**Calculated formation energy, elastic constant C13 and Young's modulus across crystals that contain platinum**

The table below lists the formation energy, elastic constant C13 and Young's modulus of 13 crystals that contain platinum, all calculated with PET-OMAD-S in UPET 0.3.1.

```
crystal	structure	formation energy (eV/atom)	C13 (GPa)	Young's modulus (GPa)
K2PtC2	P-3m1	-0.034	9.2	50.5
Cu3Pt2	P-3m1	0.159	103.2	59.9
PdPtSnBi	P-6m2	-0.413	88.5	87.3
Ga3Pt2	P-3m1	-0.600	111.8	120.4
PtSn	NiAs type	-0.593	89.2	124.5
Lu2Pt2BiSb	R3m	-1.056	67.2	126.2
LiZnPt2	P4/mmm	-0.527	129.2	153.3
CuPt	WC type	-0.141	120.5	192.4
LiMgPt6	P4/mmm	-0.480	139.5	224.9
Ta2PtRu	I4/mmm	-0.473	201.6	230.3
AlPt3	I4/mcm	-0.709	177.6	231.2
AgPtRh3	R3m	0.096	139.2	255.1
PtWMo2	P4/mmm	-0.065	266.5	296.5
```

The highest formation energy in the table belongs to Cu3Pt2 (0.159 eV/atom). The lowest formation energy belongs to Lu2Pt2BiSb (−1.056 eV/atom). For these crystals, formation energy and Young's modulus do not follow each other in any clear way.